## Results for crystals of space group Fd-3m: volume per atom, bulk modulus and formation energy

In this round I calculated volume per atom, bulk modulus and formation energy for 8 crystals of space group Fd-3m using Quantum ESPRESSO with PBEsol, and I list the values here.

| crystal | volume per atom (Å³) | bulk modulus (GPa) | formation energy (eV/atom) |
|---|---|---|---|
| Si3N4 | 8.298 | 308 | −1.1949 |
| SnS2 | 23.207 | 41 | −0.4410 |
| Ti2C | 13.014 | 151 | −0.7242 |
| Sn3N4 | 13.200 | 179 | 0.0450 |
| LiZn | 13.796 | 50 | −0.1961 |
| Ta2Cd2O7 | 12.706 | 167 | −2.2935 |
| LiAl | 15.722 | 50 | −0.1806 |
| LiGa | 14.515 | 49 | −0.3413 |

As far as I can see, the bulk modulus tends to run against the volume per atom: where the volume per atom is larger, the bulk modulus is usually lower. The trend fails for Sn3N4 and Ti2C. Sn3N4 leads in volume per atom, 13.200 Å³ to 13.014 Å³, and yet its bulk modulus of 179 GPa is higher than the 151 GPa of Ti2C.